**A table of refractive index, band gap and birefringence for crystals of space group P4/mmm that contain chlorine**

The table below lists the refractive index, band gap and birefringence of 6 crystals of space group P4/mmm that contain chlorine. All values were calculated with PBEsol in the unnamed code.

| crystal | long-wavelength refractive index | band gap (eV) | birefringence, extraordinary less ordinary index |
|---|---|---|---|
| Cs2PtCl4 | 1.653 | 2.1 | -0.0917 |
| Li2ClF | 1.614 | 6.4 | -0.0389 |
| Li2BrCl | 1.818 | 5.5 | -0.0083 |
| Li6BrClO2 | 1.861 | 4.5 | -0.0040 |
| K2BrCl | 1.580 | 4.6 | -0.0032 |
| Cs2BrCl | 1.755 | 4.7 | 0.0026 |

If we compare the refractive index with the band gap, no clear pattern appears. Knowing one of them here does not tell us much about the other. The band gap spans a range from 2.1 eV for Cs2PtCl4 up to 6.4 eV for Li2ClF. These are the smallest and largest values in the table. Taking the mean band gap over the 3 crystals that contain lithium gives 5.5 eV. For the remaining crystals, the mean is 3.8 eV.